## Point defects in crystals that contain tellurium: defect formation energy, maximum shift of a host atom and outward shift of the neighbours

Here we look at 10 point defects in crystals that contain tellurium. Their defect formation energy, maximum shift of a host atom and outward shift of the neighbours were calculated in MACE with MACE-MPA-0, and the table below shows the results.

| crystal | crystal structure | defect | defect formation energy (eV) | max. shift of a host atom (Å) | mean outward shift of neighbours (Å) |
|---|---|---|---|---|---|
| LaCeSb2Te2 | P4mm | La-on-Ce antisite, cell of 24 atoms | −0.39 | 0.053 | 0.037 |
| BiSbTe3 | – | Bi-on-Te antisite (next to 3 Bi and 3 Sb), sheet, cell of 20 atoms | 1.00 | 0.057 | −0.001 |
| Mo3Te2Se3S | – | Se vacancy (site 2 of 3), sheet, cell of 26 atoms | 2.66 | 0.075 | 0.041 |
| SnTe | rock salt | Sn-on-Te antisite, cell of 32 atoms | 0.55 | 0.083 | −0.083 |
| Zn2TeSe | P3m1 | Zn vacancy (site 5 of 6), cell of 35 atoms | 2.13 | 0.207 | −0.177 |
| Ag2Te | P2_1/c | Ag vacancy (8-fold site), cell of 23 atoms | −0.03 | 0.218 | −0.030 |
| ScGeBiTe4 | – | Bi-on-Sc antisite, sheet, cell of 28 atoms | 2.39 | 0.225 | 0.165 |
| ScInTe2 | R3m | Te vacancy (site 1 of 2), cell of 27 atoms | 2.44 | 0.309 | 0.243 |
| Mg2Cd3Te5 | R3m | Te vacancy (site 3 of 5), cell of 29 atoms | 3.81 | 0.745 | −0.282 |
| La5AgTe8 | I-4 | Te vacancy (site 1 of 2), cell of 27 atoms | 1.80 | 2.068 | 0.116 |

A plot of the outward shift of the neighbours against the maximum shift of a host atom would show the points scattered without a clear trend. Of all the crystals here, the Te vacancy in ScInTe2 has the largest outward shift of the neighbours (0.243 Å), while the Te vacancy in Mg2Cd3Te5 has the smallest (−0.282 Å).

The defect energies are for neutral defects, with atoms exchanged with the pure elements.